**Computed maximum atomic spin moments for crystals that contain cobalt**

The following table gives maximum atomic spin moments for 14 crystals that contain cobalt. The values were obtained with PBEsol, as implemented in Quantum ESPRESSO. The mean atomic mass is derived from the composition and does not depend on the calculations.

```
crystal	structure	mean atomic mass (u)	max. spin moment of an atom (μB)
Co3B	Pnma	47	1.249
CoIr3Si2Ge2	P4mm	105	0.734
Fe2Co3Ru	P4/mmm	65	2.725
Co5Re3	Pmm2	107	1.461
Co6Si5Ge	Pmm2	47	0.414
Co6RhRu	Pmm2	70	1.744
Fe3CoNi	R3m	57	2.385
Co3Ni3Si2Ge	Pm	54	0.763
Fe6CoNi	P4/mmm	57	2.624
Fe2Co2Pd	R3m	67	2.564
Co6NiRu	Pm	64	1.774
FeCoNi3Pd3	P4mm	76	3.100
CoW15	Pm-3m	176	1.405
TiCoO3	R-3	31	2.450
```

The maximum atomic spin moment ranges from 0.414 μB for Co6Si5Ge to 3.100 μB for FeCoNi3Pd3. The maximum atomic spin moment does not follow the mean atomic mass in any clear way here. The mean maximum atomic spin moment is 0.637 μB for the 3 crystals that contain germanium and 2.135 μB for all others.